Using VASP with rVV10, I obtained the defect formation energy and density of states near the Fermi level of 10 point defects in crystals that contain sulfur, listed in the table below.

| crystal | crystal structure | defect | defect formation energy (eV) | DOS within 0.4 eV of the Fermi level (states/eV per atom) |
|---|---|---|---|---|
| NbFeS4 | P-6m2 | H interstitial, cell of 25 atoms | 1.454 | 0.667 |
| VMoTe3S | P3m1 | Te vacancy (site 1 of 3), cell of 23 atoms | 1.116 | 0.462 |
| TiMoSe2S2 | P3m1 | Se-on-Mo antisite, cell of 24 atoms | 4.807 | 0.445 |
| TaSn4S10 | P-3m1 | Sn vacancy (site 2 of 2), cell of 44 atoms | 5.582 | 0.432 |
| VPtSnS6 | Cm | S vacancy (next to 2 Sn and 1 V), cell of 26 atoms | 1.020 | 0.370 |
| WSnTeSeS2 | P3m1 | Te-on-Se antisite, cell of 24 atoms | 0.462 | 0.313 |
| NbMoS4 | P-6m2 | O interstitial, +3% biaxial strain in the (0001) plane, cell of 25 atoms | -0.461 | 0.304 |
| GaNiS2Br2 | Pmm2 | S interstitial, cell of 25 atoms | 0.728 | 0.294 |
| Pt5Se8S2 | Cm | S vacancy (site 2 of 2), cell of 29 atoms | 1.708 | 0.287 |
| HfWSe2S2 | P3m1 | Se vacancy (next to 3 Hf), cell of 23 atoms | 1.851 | 0.238 |

I could not identify a clear trend linking the defect formation energies to the densities of states near the Fermi level in this set. In this set, the density of states near the Fermi level is highest for the H interstitial in NbFeS4 and lowest for the Se vacancy in HfWSe2S2.